# Effective hole mass, effective electron mass and band gap in crystals that contain phosphorus

This table covers 15 crystals that contain phosphorus. It gives their effective hole mass, effective electron mass and band gap, calculated with PBEsol. The program was VASP 6.6.1. The mean atomic mass is taken directly from the formula. PBEsol tends to underestimate band gaps compared with measurement.

| crystal | mean atomic mass (u) | hole mass (mₑ) | electron mass (mₑ) | band gap (eV) |
|---|---|---|---|---|
| Al8AsP7 (P3m1) | 31.7 | 0.41 | 0.320 | 1.7 |
| Ga6PN5 (P31m) | 43.3 | 0.39 | 0.151 | 1.3 |
| Ga4InP5 (I-4m2) | 54.9 | 0.20 | 0.163 | 1.3 |
| Al2Ga2InP5 (R3m) | 46.3 | 0.30 | 0.376 | 1.1 |
| Al3B3P2N4 (Cm) | 19.3 | 0.97 | 0.726 | 1.1 |
| Ag3PS3 (R3c) | 64.4 | 0.52 | 0.445 | 1.0 |
| SrLiAl2InP4 (P-42m) | 43.0 | 1.45 | 0.127 | 0.9 |
| MgSnAsP (I2_12_12_1) | 62.2 | 0.20 | 0.087 | 0.9 |
| AlGa3In4P8 (P3m1) | 59.0 | 0.24 | 0.114 | 0.8 |
| NaPdPSe4 (I4/mcm) | 68.0 | 1.04 | 0.398 | 0.7 |
| CdP2 (I4_122) | 58.1 | 0.66 | 0.294 | 0.7 |
| Al2In3As2P3 (R3m) | 64.1 | 0.15 | 0.071 | 0.7 |
| Ga7As2P3N2 (Cm) | 54.2 | 0.13 | 0.073 | 0.4 |
| SrLiIn3P4 (P-43m) | 62.5 | 0.17 | 0.053 | 0.4 |
| Ga3In3As2P4 (Cm) | 68.9 | 0.10 | 0.044 | 0.3 |

SrLiAl2InP4 has the largest effective hole mass in the table, 1.45 mₑ. Ga3In3As2P4 has the smallest effective hole mass, 0.10 mₑ. As a rule, the effective electron mass is larger where the effective hole mass is larger. The rule is not strict. Compare SrLiAl2InP4 and Al2Ga2InP5. The effective hole mass of SrLiAl2InP4 is larger: 1.45 mₑ against 0.30 mₑ. But its effective electron mass is smaller: 0.127 mₑ against 0.376 mₑ.